For 9 crystals of two elements, the minimum direct gaps are given in the following table. The values were obtained from calculations with LAK in VASP 6.6.1. Before these calculations, the crystal structures had been relaxed with r2SCAN+D3(BJ). The mean atomic mass in the table is not a result of the calculations. It follows directly from the formula.

| crystal | structure | minimum direct gap (eV) | mean atomic mass (u) |
|---|---|---|---|
| InBr3 | C2/m | 3.48 | 88.6 |
| MoS2 | P6_3/mmc | 1.80 | 53.4 |
| GeBr4 | P-43m | 2.99 | 78.4 |
| P4S5 | P2_1/m | 2.79 | 31.6 |
| AsI3 | R-3 | 2.50 | 113.9 |
| HgI | I4/mmm | 2.24 | 163.7 |
| SnBr4 | P2_1/c | 3.23 | 87.7 |
| MoS2 | R3m | 1.86 | 53.4 |
| ZrSe2 | P4_2/nmc | 0.99 | 83.1 |

For InBr3, the minimum direct gap is largest in the table, at 3.48 eV. For ZrSe2, it is smallest, at 0.99 eV. In this table, mean atomic mass and minimum direct gap are not related in any clear way. The 3 crystals that contain bromine have a mean minimum direct gap of 3.23 eV. For the others, a mean of 2.03 eV is found.